The table below lists 9 point defects in crystals that contain cobalt with their distance to the site's neighbours and change in volume per atom. All of these values come from SevenNet-l3i5 calculations run in SevenNet 0.13.0.

| crystal | crystal structure | defect | mean distance to neighbours (Å) | change in volume (%) |
|---|---|---|---|---|
| CoCu2SnS4 | I-42m | Sb-doped, cell of 32 atoms | 2.63 | 3.9 |
| FeCoSi | P-3m1 | 25% Ga, −1.2% biaxial strain in the (0001) plane | 2.64 | 1.8 |
| Co3PdSi4 | R3 | 12.5% Ga | 2.66 | 1.7 |
| Fe5Co4Ni | P4/mmm | 10% Cu | 2.48 | 0.3 |
| CoRh | WC type | 12.5% Ni, +2% biaxial strain in the (0001) plane | 2.63 | 0.2 |
| NbCoPb | Imm2 | 12.5% Fe, +3% biaxial strain in the (110) plane | 2.61 | 0.0 |
| Co3Mo | P6_3/mmc | Mn-doped, cell of 24 atoms | 2.51 | -1.2 |
| InCoCuSb | Pmn2_1 | 12.5% As | 2.49 | -1.3 |
| FeCo | CsCl type | Si-doped, cell of 32 atoms | 2.34 | -2.9 |

The distance to the site's neighbours and the change in volume per atom mostly go up together here. Where the distance to the site's neighbours is larger, the change in volume per atom is usually larger too. Co3PdSi4 with 12.5% Ga and Sb-doped CoCu2SnS4 go against the trend. Co3PdSi4 with 12.5% Ga has the larger distance to the site's neighbours of the two (2.66 Å versus 2.63 Å), but its change in volume per atom of 1.7 % is smaller than the 3.9 % we get for Sb-doped CoCu2SnS4. NbCoPb with 12.5% Fe and Fe5Co4Ni with 10% Cu break the pattern too. NbCoPb with 12.5% Fe has the larger distance to the site's neighbours of the two (2.61 Å against 2.48 Å), but its change in volume per atom of 0.0 % is smaller than the 0.3 % of Fe5Co4Ni with 10% Cu. If we split the table, the 3 crystals that contain iron average 2.49 Å in distance to the site's neighbours, and the others average 2.59 Å.